Point defects in crystals that contain nitrogen: outward shift of the neighbours, maximum shift of a host atom and density of states near the Fermi level

Below are 16 point defects in crystals that contain nitrogen with their outward shift of the neighbours, maximum shift of a host atom and density of states near the Fermi level. We computed them with r2SCAN, using the unnamed plane-wave code.

| crystal | crystal structure | defect | mean outward shift of neighbours (Å) | max. shift of a host atom (Å) | DOS within 0.4 eV of the Fermi level (states/eV per atom) |
|---|---|---|---|---|---|
| AlGaPN | R3m | P vacancy, cell of 51 atoms | 0.22 | 0.45 | 0.087 |
| Sc5N4 | R-3m | Sc vacancy (site 3 of 3), cell of 35 atoms | 0.14 | 0.15 | 0.174 |
| Zr2CN | P4/mmm | C-on-N antisite, cell of 32 atoms | -0.01 | 0.02 | 0.203 |
| Ti2CN | R-3m | Ti vacancy, cell of 27 atoms | 0.09 | 0.11 | 0.208 |
| Ta5NbN6 | Pm | N vacancy (site 6 of 6), cell of 23 atoms | -0.01 | 0.08 | 0.213 |
| Zr7HfN8 | C2/m | Zr vacancy (site 1 of 4), cell of 31 atoms | 0.10 | 0.14 | 0.264 |
| Ta2W2CN3 | Cmm2 | N vacancy (next to 4 Ta and 2 W), cell of 31 atoms | 0.00 | 0.05 | 0.269 |
| WN | P6_3/mmc | W vacancy (site 1 of 2), cell of 31 atoms | 0.03 | 0.21 | 0.303 |
| ZrN | rock salt | N vacancy, cell of 53 atoms | 0.03 | 0.04 | 0.332 |
| Nb3CN2 | P-6m2 | N vacancy, cell of 23 atoms | 0.03 | 0.03 | 0.334 |
| Ta3CN2 | R32 | C vacancy, cell of 23 atoms | 0.02 | 0.03 | 0.343 |
| Zr2NbMoN4 | Pmm2 | Zr-on-Nb antisite, cell of 32 atoms | 0.03 | 0.04 | 0.370 |
| NbMoN2 | P-6m2 | N vacancy, cell of 47 atoms | -0.06 | 0.07 | 0.422 |
| TaW2Mo2N5 | P-6m2 | Ta vacancy, cell of 39 atoms | 0.06 | 0.12 | 0.452 |
| Zr6CN3 | R3 | C-on-N antisite (site 3 of 3), cell of 30 atoms | 0.02 | 0.02 | 0.548 |
| Ti5Ge3N | P6_3/mcm | N vacancy, cell of 35 atoms | 0.10 | 0.10 | 0.586 |

The mean maximum shift of a host atom is 0.04 Å for the 6 crystals that contain carbon and 0.14 Å for the rest. Crystals with a larger maximum shift of a host atom mostly have a larger outward shift of the neighbours as well. Not all crystals follow this. The N vacancy in Ta5NbN6 has a larger maximum shift of a host atom than the N vacancy in Nb3CN2, 0.08 Å against 0.03 Å. Its outward shift of the neighbours, -0.01 Å, is still smaller than the 0.03 Å of the N vacancy in Nb3CN2. A further case is the W vacancy in WN against the N vacancy in Ti5Ge3N. With 0.21 Å, the W vacancy in WN's maximum shift of a host atom is larger than the 0.10 Å of the N vacancy in Ti5Ge3N. Even so, the W vacancy in WN's outward shift of the neighbours of 0.03 Å is smaller than the 0.10 Å of the N vacancy in Ti5Ge3N.